Using vdW-DF-cx in VASP 6.6.1, I worked out the minimum direct gap, electron affinity and ionisation energy for 14 films that contain oxygen, and these calculated values make up the table below. The crystal structures had already been relaxed with PBEsol before these calculations were done.

```
crystal           crystal structure                    film  minimum direct gap (eV)  electron affinity (eV)  ionisation energy (eV)
CsCNO(100)                     Pnma                  11.7 Å                    4.021                   1.853                   5.873
ZrO2(100)                  P4_2/nmc                   7.2 Å                    3.497                   2.531                   5.980
HfTiO4(100)                  Pmn2_1                   7.8 Å                    3.904                   3.560                   7.451
KLaTi2O6(100)                 I-42m                  10.9 Å                    2.430                   3.835                   6.264
ZrTiO4(001)                    P2/c                  10.2 Å                    2.292                   3.906                   6.199
SiO2(100)                    rutile                   6.3 Å                    4.779                   4.126                   8.852
Cu2O(111)                     Pn-3m                   4.9 Å                    0.832                   4.506                   5.302
TiO2(10-11)                  P3_221                   7.8 Å                    3.547                   4.545                   7.957
LaBiO4(001)                       –  10 Å, O at the surface                    0.669                   5.247                   5.870
SiGeO4(010)                  P2_1/c                   8.6 Å                    3.060                   5.510                   8.570
La5Bi5S2O18(001)                  –  10 Å, S at the surface                    0.288                   5.652                   5.939
SnSiO4(100)                 P-42_1m                   8.9 Å                    2.015                   5.779                   7.794
SnO2(001)                    rutile                   4.8 Å                    0.802                   5.804                   6.324
TiGeO4(010)                    Cmmm                  16.1 Å                    1.063                   6.666                   7.729
```

- Crystals whose minimum direct gap is larger mostly turn out to have a smaller electron affinity.
- SiO2(100) goes against this. Its minimum direct gap is larger than that of ZrO2(100) (4.779 eV against 3.497 eV), yet its electron affinity is larger (4.126 eV against 2.531 eV).
- The 3 crystals that contain lanthanum have a mean minimum direct gap of 1.129 eV, whereas the others have a mean of 2.710 eV.